## Volume per atom and lattice parameter c of crystals of space group P-4m2 that contain sulfur

This table gives 9 crystals of space group P-4m2 that contain sulfur and their volume per atom and lattice parameter c. All values come from PBEsol calculations run in CP2K.

| crystal | volume per atom (Å³) | c (Å) |
|---|---|---|
| MgZnS2 | 21.210 | 5.56 |
| CdZnS2 | 22.170 | 5.69 |
| MgCdS2 | 24.099 | 5.74 |
| Cd2SeS | 26.818 | 5.98 |
| HfTiS4 | 18.745 | 6.19 |
| ZrTiS4 | 18.982 | 6.21 |
| ZrHfS4 | 19.872 | 6.30 |
| TiSnS4 | 20.178 | 6.68 |
| Zr2SiGeS2 | 17.071 | 8.00 |

The lattice parameter c and the volume per atom tend to move in opposite directions. A larger lattice parameter c usually goes with a smaller volume per atom. Cd2SeS and MgZnS2 are an exception. Cd2SeS has the larger lattice parameter c (5.98 Å against 5.56 Å). Yet its volume per atom is larger, at 26.818 Å³ against 21.210 Å³. Of the crystals in the table, Cd2SeS has the largest volume per atom, at 26.818 Å³. Zr2SiGeS2 has the smallest, at 17.071 Å³. The table holds 3 crystals that contain cadmium. The mean volume per atom is 24.362 Å³ for these and 19.343 Å³ for the rest.